Calculations with PET-MAD-S 1.6 in UPET supply the density, elastic constant C12 and elastic constant C33 of 9 crystals that contain lead, which the following table sets side by side. We take the mean atomic mass straight from each formula rather than from the calculations.

| crystal | structure | density (g/cm³) | mean atomic mass (u) | C12 (GPa) | C33 (GPa) |
|---|---|---|---|---|---|
| Li4PbSe2I2 | P4/mmm | 4.293 | 71.9 | 22.29 | 33.4 |
| Ge7SnPb4 | P3m1 | 6.684 | 121.3 | 33.25 | 90.1 |
| PbSe | wurtzite | 6.597 | 143.1 | 51.41 | 95.5 |
| CdPbTeS | P3m1 | 5.790 | 119.8 | 26.80 | 45.2 |
| HgPb2S3 | P-3m1 | 7.929 | 118.5 | 70.19 | 87.7 |
| SnPbP2 | P-6m2 | 5.859 | 97.0 | 74.13 | 118.8 |
| GePb3C4 | R3m | 8.980 | 92.8 | 113.55 | 59.9 |
| SnPb6Se7 | R-3m | 7.745 | 136.8 | 26.94 | 64.3 |
| CdGePbS4 | I-4 | 4.354 | 74.4 | 20.11 | 21.2 |

The elastic constant C33 ranges from 21.2 GPa for CdGePbS4 up to 118.8 GPa for SnPbP2. Crystals with a higher elastic constant C33 mostly have a higher elastic constant C12 as well. The trend does not hold for Ge7SnPb4 and GePb3C4. The elastic constant C33 of Ge7SnPb4 (90.1 GPa) exceeds that of GePb3C4 (59.9 GPa), while the elastic constant C12 of Ge7SnPb4 (33.25 GPa) is lower than the 113.55 GPa of GePb3C4.